Data on minimum direct gaps for crystals that contain sulfur

Calculations with v2-sregTM in VASP 6.6.1 supplied the minimum direct gaps shown here for 6 crystals that contain sulfur. Geometries come from an earlier relaxation with HSE06. The mean atomic mass needs no calculation beyond the formula itself.

```
crystal  structure  minimum direct gap (eV)  mean atomic mass (u)
SrS3          Aea2                     1.28                  46.0
CaCu2S2      P-3m1                     1.27                  46.3
InAgSeS        R3m                     0.30                  83.4
AgAsSeS        R3m                     0.99                  73.5
ScAgSeS        R3m                     1.78                  66.0
SiS2        C222_1                     2.90                  30.7
```

Mean atomic mass and minimum direct gap tend to move in opposite directions here: where the mean atomic mass is higher, the minimum direct gap is usually smaller. For ScAgSeS (mean atomic mass 66.0 u, minimum direct gap 1.78 eV) and SrS3 (mean atomic mass 46.0 u, minimum direct gap 1.28 eV), the tendency fails: the higher mean atomic mass belongs to ScAgSeS, yet its minimum direct gap is larger. Averaged over the 3 crystals that contain selenium, the minimum direct gap is 1.02 eV. For the rest, it is 1.82 eV. SiS2 has the largest minimum direct gap in the table, at 2.90 eV, and InAgSeS the smallest, at 0.30 eV.